# Calculated formation energy and mean nearest-neighbour distance for crystals that contain niobium

This table gives calculated formation energy and mean nearest-neighbour distance for 15 crystals that contain niobium. All values come from PET-OMat-S calculations that we run in UPET 0.3.1.

```
crystal	formation energy (eV/atom)	mean nearest-neighbour distance (Å)
Hf2Nb (P-3m1)	0.147	2.97
Nb3Pb (Pm-3n)	0.106	2.77
Ta5Nb (P2/m)	0.000	2.86
Ta3NbGe4Bi2Sb2 (I4mm)	-0.094	2.80
NbCrW2AsP (Pm)	-0.135	2.55
Nb3Sn (Pm-3n)	-0.176	2.74
TiNbC2 (P6_3mc)	-0.245	2.10
TiNbGe4 (Amm2)	-0.314	2.66
TaNbAl12Mo2 (Pmmm)	-0.329	2.70
Ta5NbC6 (Pmmm)	-0.621	2.23
TiNbC2 (Imma)	-0.729	2.20
TaNbMo2P4 (Imm2)	-0.793	2.49
Hf2NbW2N5 (Cm)	-0.922	2.18
Ta4NbWCN5 (Pm)	-0.932	2.08
HfNb3N4 (Imm2)	-1.246	2.22
```

Crystals with a larger mean nearest-neighbour distance tend to have a higher formation energy as well. TaNbMo2P4 does not follow this trend. Its mean nearest-neighbour distance is larger than that of TiNbC2 (P6_3mc) (2.49 Å against 2.10 Å), but its formation energy is lower (-0.793 eV/atom against -0.245 eV/atom).